We report the electron affinity and ionisation energy of 9 films with (11-20) faces. Each value was calculated with r2SCAN, as implemented in VASP. Prior to these calculations, the structures were relaxed with PBE.

\begin{tabular}{lrrrr}
\hline
crystal & crystal structure & film & electron affinity (eV) & ionisation energy (eV) \\
\hline
Ga2CO(11-20) & P3m1 & 5.0 Å & 5.115 & 5.131 \\
Sb(11-20) & R-3m & 6.6 Å & 4.434 & 4.841 \\
AlGaInP3(11-20) & P3m1 & 8.0 Å & 4.021 & 5.723 \\
AlGa4As5(11-20) & R3m & 4.1 Å & 3.619 & 5.563 \\
Si2Ge(11-20) & P3m1 & 7.9 Å, H-capped & 3.341 & 4.824 \\
Y3C2I(11-20) & P-3m1 & 5.6 Å & 2.897 & 2.914 \\
AlN(11-20) & wurtzite & 7.8 Å & 2.677 & 5.880 \\
LuF3(11-20) & P-3m1 & 7.7 Å & 1.731 & 9.223 \\
Cs2O(11-20) & R-3m & 6.4 Å & 1.276 & 2.178 \\
\hline
\end{tabular}

No systematic trend connects the electron affinity with the ionisation energy in the table. The mean electron affinity is 4.252 eV among the 3 crystals that contain gallium and 2.726 eV among the rest. The largest electron affinity in the set belongs to Ga2CO(11-20), at 5.115 eV, while Cs2O(11-20) has the smallest electron affinity, at 1.276 eV.